We use UPET to calculate, with PET-OMat-S, the density and volume per atom of 18 crystals that contain lead. The table collects the results. The formula fixes the mean atomic mass, so no calculation enters it.

```
crystal     structure  density (g/cm³)  mean atomic mass (u)  volume per atom (Å³)
SrTi2PbO6      P4/mmm             6.52                 48.65                  12.4
Hf2SiPbO8        Imm2             8.35                 60.02                  11.9
MnPbO3       P6_3/mmc             7.72                 62.03                  13.3
SiGePb2C4        P3m1             7.84                 70.39                  14.9
ZrSnPb2O6        I4mm             8.22                 72.03                  14.6
CuPbP2          I-42d             6.05                 83.17                  22.8
Ge7Pb            P3m1             5.66                 89.45                  26.2
CuHgPb2O4      P4/mmm             8.95                 92.82                  17.2
Ag2GePbSe4        I-4             5.67                101.43                  29.7
SnPbSeS        P4/mmm             6.58                109.24                  27.6
Hg6PbS7           R3m             6.89                116.80                  28.2
BaMg2Pb2       P4/nmm             6.36                120.07                  31.4
Ge2Pb5C3          R3m             8.38                121.73                  24.1
Pb5SeS4          Immm             7.46                124.32                  27.7
CsPbI3           Pnma             4.94                144.16                  48.5
SnPb        rock salt             8.54                162.95                  31.7
SnPb             Pmma             6.75                162.95                  40.1
HgPbTe2         P-4m2             6.42                165.75                  42.9
```

The volume per atom is largest for CsPbI3 and smallest for Hf2SiPbO8: 48.5 Å³ against 11.9 Å³. On the whole, the crystals with the higher mean atomic mass also have the larger volume per atom. The tendency fails for Ge2Pb5C3 against Ag2GePbSe4: the mean atomic mass of Ge2Pb5C3 is higher (121.73 u versus 101.43 u), and still its volume per atom is smaller (24.1 Å³ versus 29.7 Å³). We find a further counterexample in Pb5SeS4 and BaMg2Pb2. The mean atomic mass of Pb5SeS4 is higher (124.32 u compared with 120.07 u), but the volume per atom of Pb5SeS4 is smaller than that of BaMg2Pb2, at 27.7 Å³ against 31.4 Å³. If we take the 5 crystals that contain oxygen, their volume per atom averages 13.9 Å³. The rest average 30.4 Å³.